**Sheets that contain lead: minimum direct gap and ionisation energy**

Here we report the minimum direct gap and ionisation energy for 9 sheets that contain lead, all calculated with r2SCAN using VASP. All structures use geometries that rev-vdW-DF2 relaxed beforehand.

```
crystal           form  minimum direct gap (eV)  ionisation energy (eV)
PbO           2 layers                      2.6                   4.471
Pb3SO6        2 layers                      3.2                   6.739
PbSb2Te4      2 layers                      0.5                   4.816
PbSe          3 layers                      1.3                   4.593
PbBr2         4 layers                      3.1                   7.155
SnPbO2        4 layers                      2.0                   4.944
PbCl2     single layer                      4.1                   7.675
PbSeO3        2 layers                      3.7                   6.099
PbBi2Te4      2 layers                      0.8                   5.163
```

The ionisation energy ranges from 4.471 eV for PbO to 7.675 eV for PbCl2. A higher ionisation energy generally goes with a larger minimum direct gap in this table. PbBi2Te4 breaks the pattern relative to PbO. Its ionisation energy is higher (5.163 eV against 4.471 eV), while its minimum direct gap is smaller (0.8 eV against 2.6 eV).